For 10 crystals of space group Pmc2_1 that contain silicon, the mean nearest-neighbour distance, lattice parameter c and lattice parameter b given here were computed with LDA, using SIESTA.

| crystal | mean nearest-neighbour distance (Å) | c (Å) | b (Å) |
|---|---|---|---|
| PdPtSi2 | 2.420 | 5.54 | 5.9652 |
| NiPtSiGe | 2.326 | 5.38 | 5.8754 |
| CoNiSiGe | 2.270 | 5.20 | 5.7687 |
| ZrIrSi2 | 2.509 | 5.80 | 4.8340 |
| TaIrSi2 | 2.402 | 6.14 | 4.6258 |
| NiPtSi2 | 2.302 | 5.32 | 5.7548 |
| CoPtSi2 | 2.277 | 5.25 | 5.8675 |
| VIrSi2 | 2.334 | 5.93 | 4.5231 |
| PdPtSiGe | 2.452 | 5.61 | 6.0601 |
| TiIrSi2 | 2.379 | 6.24 | 4.6208 |

Of the crystals in the table, TiIrSi2 has the largest lattice parameter c, at 6.24 Å, and CoNiSiGe has the smallest, at 5.20 Å. The mean nearest-neighbour distance and the lattice parameter c move largely in step, and a larger lattice parameter c is found mostly among the crystals whose mean nearest-neighbour distance is larger. Compare PdPtSi2 with VIrSi2. The former has the larger mean nearest-neighbour distance, 2.420 Å against 2.334 Å, but its lattice parameter c is smaller, 5.54 Å against 5.93 Å. Averaged over the 4 crystals that contain iridium, the lattice parameter c is 6.03 Å, against 5.38 Å for the rest.